### Screening of crystals that contain oxygen: effective electron mass and band gap

Listed below are the effective electron mass and band gap of 10 crystals that contain oxygen, as obtained from calculations at the PBEsol level with SIESTA. All structures were first relaxed using LDA, and the present calculations were performed on these relaxed structures. The mean atomic mass given in the table is not a calculated quantity. It follows directly from the chemical formula.

\begin{tabular}{lrrrr}
\hline
crystal & structure & electron mass (mₑ) & band gap (eV) & mean atomic mass (u) \\
\hline
Sc2GaPO7 & Cm & 2.6 & 4.587 & 27.5 \\
LaY2ScSi4O14 & C2 & 2.3 & 4.688 & 31.7 \\
Al2GaInO6 & P-3m1 & 0.3 & 2.806 & 33.5 \\
Ba2SrCaTi4O12 & I4/mmm & 0.5 & 1.824 & 39.3 \\
ScZnInO4 & R3m & 0.3 & 1.986 & 41.3 \\
LaYSc2O6 & P-3m1 & 0.9 & 3.251 & 41.4 \\
LaYSc2O6 & Cm & 1.4 & 3.178 & 41.4 \\
Zn3CdO4 & C2/m & 0.2 & 0.590 & 46.6 \\
ScIn3O6 & R3 & 0.3 & 2.255 & 48.5 \\
HfGeSn2O8 & Cmm2 & 0.3 & 1.842 & 51.4 \\
\hline
\end{tabular}

In the majority of cases, the crystals of larger band gap are also those of larger effective electron mass. An exception is Al2GaInO6. Its band gap (2.806 eV) is larger than that of Ba2SrCaTi4O12 (1.824 eV), yet its effective electron mass, 0.3 mₑ, is smaller than the 0.5 mₑ of Ba2SrCaTi4O12. Taking separately the 6 crystals that contain scandium, one finds a mean effective electron mass of 1.3 mₑ for them and of 0.3 mₑ for the rest.